This table holds calculated minimum direct gap, lattice parameter b and lattice parameter c for 6 crystals of space group Pmma that contain nitrogen. The method is rev-vdW-DF2, and the program is VASP.

```json
[
  {"crystal": "GaAlN2", "minimum direct gap (eV)": 1.95, "b (Å)": 3.151, "c (Å)": 5.51},
  {"crystal": "GaBN2", "minimum direct gap (eV)": 2.24, "b (Å)": 2.778, "c (Å)": 5.08},
  {"crystal": "InAlN2", "minimum direct gap (eV)": 0.66, "b (Å)": 3.280, "c (Å)": 5.91},
  {"crystal": "AlBN2", "minimum direct gap (eV)": 2.63, "b (Å)": 2.755, "c (Å)": 5.01},
  {"crystal": "InBN2", "minimum direct gap (eV)": 0.30, "b (Å)": 2.844, "c (Å)": 5.57},
  {"crystal": "ScBN2", "minimum direct gap (eV)": 1.38, "b (Å)": 2.845, "c (Å)": 5.83}
]
```

The lattice parameter c is largest for InAlN2, at 5.91 Å, and smallest for AlBN2, at 5.01 Å. A larger lattice parameter c tends to go with a smaller minimum direct gap. InAlN2 and InBN2 break the pattern. The lattice parameter c of InAlN2 is larger (5.91 Å against 5.57 Å), but its minimum direct gap is larger (0.66 eV against 0.30 eV).